The following table contains the density, Fermi velocity and formation energy of 10 crystals of three elements. None of the values are measured. They were obtained from calculations with PBEsol in SIESTA. The mean atomic mass is not a result of the calculations. It follows directly from the chemical formula.

```
crystal     structure  density (g/cm³)  mean atomic mass (u)  mean Fermi velocity (×10⁵ m/s)  formation energy (eV/atom)
AgSbTe2          R-3m              7.3                   121                             6.8                     -0.0687
AgAuO          P4/mmm             11.3                   107                             7.6                      0.1824
TaCo2Rh        P4/mmm             13.3                   100                             3.1                     -0.3643
Zn2CoAu        P4/mmm             12.3                    97                             4.3                     -0.1507
TaNiSi   half-Heusler             10.1                    89                             3.9                     -0.3761
Li2CdPb       Heusler              7.2                    83                            10.9                     -0.2928
LiGaTe2          R-3m              5.7                    83                             4.6                     -0.4848
TiNbAl2          Pmmm              5.0                    49                             3.8                     -0.3607
Sc2GeS           R-3m              4.3                    49                             4.3                     -1.4892
NaFeO2           R-3m              4.3                    28                             1.1                     -1.5057
```

In general, the formation energy is higher where the mean atomic mass is higher, with some exceptions. Not every pair follows this rule. With 100 u against 83 u, TaCo2Rh has a higher mean atomic mass than Li2CdPb, but its formation energy is lower: -0.3643 eV/atom compared with -0.2928 eV/atom. The highest formation energy in the table belongs to AgAuO (0.1824 eV/atom), while NaFeO2 has the lowest (-1.5057 eV/atom).